For 9 point defects in crystals that contain niobium, the density of states near the Fermi level and maximum shift of a host atom were calculated with LDA using the unnamed code, and the results are collected below.

```json
[
  {"crystal": "Nb3Sb", "crystal structure": "P4_2/mmc", "defect": "Nb-on-Sb antisite, −2.4% biaxial strain in the (001) plane, cell of 32 atoms", "DOS within 0.4 eV of the Fermi level (states/eV per atom)": 0.6, "max. shift of a host atom (Å)": 0.02},
  {"crystal": "Ta2Nb4C3", "crystal structure": "Cm", "defect": "Nb vacancy (site 4 of 4), cell of 26 atoms", "DOS within 0.4 eV of the Fermi level (states/eV per atom)": 0.5, "max. shift of a host atom (Å)": 0.09},
  {"crystal": "NbSiC2", "crystal structure": "P6_3mc", "defect": "Si-on-C antisite (next to 1 Nb and 3 Si), cell of 32 atoms", "DOS within 0.4 eV of the Fermi level (states/eV per atom)": 0.4, "max. shift of a host atom (Å)": 0.65},
  {"crystal": "TaNbC2", "crystal structure": "P-6m2", "defect": "B interstitial, cell of 49 atoms", "DOS within 0.4 eV of the Fermi level (states/eV per atom)": 0.4, "max. shift of a host atom (Å)": 0.51},
  {"crystal": "Hf3TaNb2N6", "crystal structure": "P3m1", "defect": "Nb vacancy (site 2 of 2), cell of 47 atoms", "DOS within 0.4 eV of the Fermi level (states/eV per atom)": 0.3, "max. shift of a host atom (Å)": 0.08},
  {"crystal": "TiTaNbC3", "crystal structure": "Cm", "defect": "Ta-on-Ti antisite, +0.75% biaxial strain in the (10-10) plane, cell of 24 atoms", "DOS within 0.4 eV of the Fermi level (states/eV per atom)": 0.3, "max. shift of a host atom (Å)": 0.02},
  {"crystal": "Sr2TiNbO6", "crystal structure": "P4/mmm", "defect": "O vacancy (next to 1 Nb and 1 Ti), cell of 29 atoms", "DOS within 0.4 eV of the Fermi level (states/eV per atom)": 0.3, "max. shift of a host atom (Å)": 0.17},
  {"crystal": "NbN", "crystal structure": "WC type", "defect": "N vacancy, cell of 35 atoms", "DOS within 0.4 eV of the Fermi level (states/eV per atom)": 0.2, "max. shift of a host atom (Å)": 0.02},
  {"crystal": "Ti2NbVO8", "crystal structure": "Cmm2", "defect": "Ti vacancy (site 1 of 2), cell of 23 atoms", "DOS within 0.4 eV of the Fermi level (states/eV per atom)": 0.0, "max. shift of a host atom (Å)": 0.26}
]
```

Looking at the density of states near the Fermi level, the Ti vacancy in Ti2NbVO8 is at the low end of the table with 0.0 states/eV per atom and the Nb-on-Sb antisite in Nb3Sb at the high end with 0.6 states/eV per atom. Sorting the crystals by density of states near the Fermi level does not bring any clear order into the maximum shift of a host atom. Averaged over the 3 crystals that contain titanium, the density of states near the Fermi level is 0.2 states/eV per atom. For the rest it is 0.4 states/eV per atom.